I ran r2SCAN calculations in VASP for 13 crystals of three elements. The table gives their mean nearest-neighbour distance and formation energy.

| crystal | mean nearest-neighbour distance (Å) | formation energy (eV/atom) |
|---|---|---|
| Ga5InN6 (P3m1) | 1.957 | -0.533 |
| Fe3TeO6 (R3) | 1.990 | -1.328 |
| Zr4CuAg (C2/m) | 2.911 | -0.108 |
| Ti5VC6 (C2/m) | 2.133 | -0.960 |
| GaFe2Pt (F-43m) | 2.581 | -0.326 |
| Si6GeC (Cm) | 2.147 | 0.181 |
| In5Sb4P (R3m) | 2.750 | -0.232 |
| TaPO (P2_1/c) | 2.155 | -1.529 |
| Zr3NbN4 (P-6m2) | 2.254 | -1.769 |
| GaFe6Si (R-3m) | 2.418 | -0.133 |
| AlGaBi2 (Pmc2_1) | 2.747 | 0.005 |
| ZnSe3C (R-3c) | 2.013 | 0.186 |
| HfZnN2 (R-3m) | 2.210 | -1.153 |

Sorting by formation energy doesn't bring the mean nearest-neighbour distance into any clear order. The mean nearest-neighbour distance of Zr4CuAg is the largest here, 2.911 Å. The mean nearest-neighbour distance of Ga5InN6 is the smallest, 1.957 Å.